**Computed values of defect formation energy, outward shift of the neighbours and maximum shift of a host atom for point defects in crystals that contain selenium**

The following table gives calculated values for the defect formation energy, outward shift of the neighbours and maximum shift of a host atom of 14 point defects in crystals that contain selenium. All values come from PBE+D3(BJ) calculations performed in VASP 6.6.1.

\begin{tabular}{lrrrrr}
\hline
crystal & crystal structure & defect & defect formation energy (eV) & mean outward shift of neighbours (Å) & max. shift of a host atom (Å) \\
\hline
W2TeSe3 & P3m1 & Se-on-W antisite (next to 6 Se), cell of 24 atoms & 4.401 & 0.087 & 0.173 \\
Sb2Te2Se & P1 & Te-on-Se antisite (3-fold site), cell of 30 atoms & 0.236 & 0.050 & 0.060 \\
ZrHfSe4 & P-3m1 & Hf-on-Zr antisite, +1.5\% biaxial strain in the (0001) plane, cell of 24 atoms & 0.030 & -0.018 & 0.018 \\
Pt2Se3S & Cm & S-on-Pt antisite (next to 2 S and 4 Se), cell of 36 atoms & 1.661 & 0.134 & 0.511 \\
Sb4Te5Se & Pm & Se-on-Te antisite (site 5 of 5), cell of 30 atoms & -0.210 & -0.086 & 0.116 \\
WTeSe & P-6m2 & Se-on-W antisite (next to 6 Se), cell of 24 atoms & 3.976 & 0.098 & 0.164 \\
Sn4Se3S5 & P3m1 & Sn-on-Se antisite (site 3 of 3), cell of 36 atoms & 0.896 & 0.071 & 0.638 \\
Mo4TeSe7 & P3m1 & Se vacancy (site 3 of 7), cell of 35 atoms & 3.193 & -0.011 & 0.062 \\
WMoSe4 & Pmma & Se-on-Mo antisite, cell of 24 atoms & 5.147 & 0.094 & 0.164 \\
NbMo2Se3S3 & P3m1 & S-on-Mo antisite (site 1 of 2), cell of 36 atoms & 5.393 & 0.078 & 0.125 \\
Mo2SeS3 & Pmn2\_1 & S-on-Se antisite, cell of 24 atoms & -0.510 & -0.023 & 0.024 \\
Sb2SeSI2 & Pmn2\_1 & S vacancy, cell of 23 atoms & 1.578 & -0.167 & 0.479 \\
ZrHf2Se3S3 & P3m1 & Hf-on-Zr antisite, cell of 36 atoms & -0.041 & -0.018 & 0.026 \\
WMo3Se8 & Pmm2 & Se-on-Mo antisite (site 2 of 3), cell of 24 atoms & 5.146 & 0.094 & 0.164 \\
\hline
\end{tabular}

Of all the entries, the S-on-Pt antisite in Pt2Se3S shows the largest outward shift of the neighbours (0.134 Å) and the S vacancy in Sb2SeSI2 the smallest (-0.167 Å). As a rule, those crystals whose outward shift of the neighbours is larger also have a defect formation energy that is higher.

Not every pair follows the trend. The S-on-Pt antisite in Pt2Se3S, whose outward shift of the neighbours is larger than that of the S-on-Mo antisite in NbMo2Se3S3 (0.134 Å versus 0.078 Å), has a defect formation energy of 1.661 eV, which is lower than the 5.393 eV found for the S-on-Mo antisite in NbMo2Se3S3. Averaged over the 3 crystals that contain antimony, the outward shift of the neighbours is -0.068 Å. For the remaining crystals the average is 0.053 Å.

The energies listed refer to neutral defects and to exchange of atoms with the pure elements.